Here we turn to 12 crystals of the CsCl type, whose lattice parameter a and maximum zone-centre phonon frequency without LO shift were calculated with HSE06. All calculations were made in the unnamed code, and the table below sets out the results.

| crystal | a (Å) | max. phonon at Γ, no LO shift (cm⁻¹) |
|---|---|---|
| TaPd | 3.21 | 88 |
| NiSn | 3.16 | 124 |
| VPt | 3.13 | 158 |
| PtRu | 3.07 | 166 |
| VRh | 3.04 | 188 |
| ZrCo | 3.24 | 197 |
| CuPd | 3.00 | 208 |
| VCu | 2.94 | 214 |
| AlPt | 3.07 | 217 |
| NiPt | 2.95 | 226 |
| CoW | 3.01 | 248 |
| CoMo | 3.00 | 258 |

Of all the crystals in the table, ZrCo has the largest lattice parameter a, 3.24 Å, and VCu the smallest, 2.94 Å. A higher maximum zone-centre phonon frequency without LO shift mostly goes together with a smaller lattice parameter a in this table, although some crystals depart from this. Compare ZrCo with VPt. The maximum zone-centre phonon frequency without LO shift is 197 cm⁻¹ for ZrCo and 158 cm⁻¹ for VPt, so that of ZrCo is higher. Even so, the lattice parameter a of ZrCo, 3.24 Å, is larger than that of VPt, 3.13 Å. CoW and VCu also do not follow the tendency. With 248 cm⁻¹, the maximum zone-centre phonon frequency without LO shift of CoW is higher than the 214 cm⁻¹ of VCu, while the lattice parameter a of CoW, 3.01 Å, is larger than that of VCu, 2.94 Å.